## Table of mean nearest-neighbour distance and density for crystals of four elements

Here we list 12 crystals of four elements together with their mean nearest-neighbour distance and density. The values are results of PBE+D3(BJ) calculations that we run in VASP 6.6.1. The formula gives the mean atomic mass, so no calculation enters it.

| crystal | mean atomic mass (u) | mean nearest-neighbour distance (Å) | density (g/cm³) |
|---|---|---|---|
| Tl2GePbTe2 (R3m) | 157.30 | 2.8305 | 7.4 |
| Bi4TeSe4O (Cm) | 129.54 | 2.7386 | 7.6 |
| GaAuTeSe (P-6m2) | 118.32 | 2.5224 | 7.0 |
| ScTl2AsP2 (P-6m2) | 98.43 | 2.6171 | 5.8 |
| Ti2AlPd3I2 (I-4m2) | 86.97 | 2.7284 | 7.0 |
| ZrHfTeS3 (Cm) | 82.25 | 2.5869 | 5.7 |
| In2Ag2HgS5 (P3m1) | 80.63 | 2.4655 | 5.2 |
| ScNbP2I2 (Pm) | 75.60 | 2.5827 | 4.7 |
| Zr3TiSe6S2 (Pm) | 71.62 | 2.5699 | 5.2 |
| Nb2W2SeS7 (P3m1) | 71.41 | 2.4457 | 6.5 |
| Na2La2SbCl5 (I4/mmm) | 62.28 | 2.8728 | 3.1 |
| CrMoS3O3 (Pm) | 36.52 | 1.8564 | 2.9 |

Most crystals that have a higher density also show a higher mean atomic mass. One departure is seen for Nb2W2SeS7, whose density of 6.5 g/cm³ is higher than the 5.2 g/cm³ of In2Ag2HgS5, while its mean atomic mass of 71.41 u is lower than the 80.63 u of In2Ag2HgS5. In2Ag2HgS5 is less dense than Nb2W2SeS7 even though its atoms are heavier. The reason is that they take up more room: 25.858 Å³ per atom against 18.296 Å³. Of all crystals in the table, Bi4TeSe4O has the highest density (7.6 g/cm³) and CrMoS3O3 the lowest (2.9 g/cm³).